I've put the band gap and effective electron mass of 9 crystals that contain caesium into the table below. The figures come from mBJ calculations run in VASP 6.6.1. Bear in mind that the structures were relaxed with a different method, r2SCAN, before these runs. Just to be clear, the mean atomic masses are not computed results but are simply derived from the formulae.

| crystal | band gap (eV) | electron mass (mₑ) | mean atomic mass (u) |
|---|---|---|---|
| Cs3Bi (Fm-3m) | 1.101 | 0.2 | 151.93 |
| Cs4TeSe5 (Cm) | 1.464 | 0.6 | 105.41 |
| Cs2Se3 (Cmc2_1) | 1.553 | 0.6 | 100.55 |
| Cs2SnPbF6 (P4/mmm) | 2.865 | 0.5 | 70.57 |
| CsZnAs3O6 (R3) | 4.399 | 1.0 | 47.19 |
| CsBiF4 (R-3m) | 5.862 | 1.3 | 69.65 |
| Cs2LiLuCl6 (R-3m) | 6.803 | 1.6 | 66.04 |
| CsAlSiO4 (P6_3) | 7.160 | 0.5 | 36.00 |
| CsSrCl3 (cubic perovskite) | 7.345 | 0.8 | 65.38 |

There is a general tendency for the band gap to be smaller where the mean atomic mass is higher. There are exceptions, such as Cs2LiLuCl6 compared with CsZnAs3O6. The mean atomic mass is higher for Cs2LiLuCl6, at 66.04 u rather than 47.19 u, and yet the band gap is larger, at 6.803 eV rather than 4.399 eV. The band gap is largest for CsSrCl3, at 7.345 eV, and smallest for Cs3Bi, at 1.101 eV.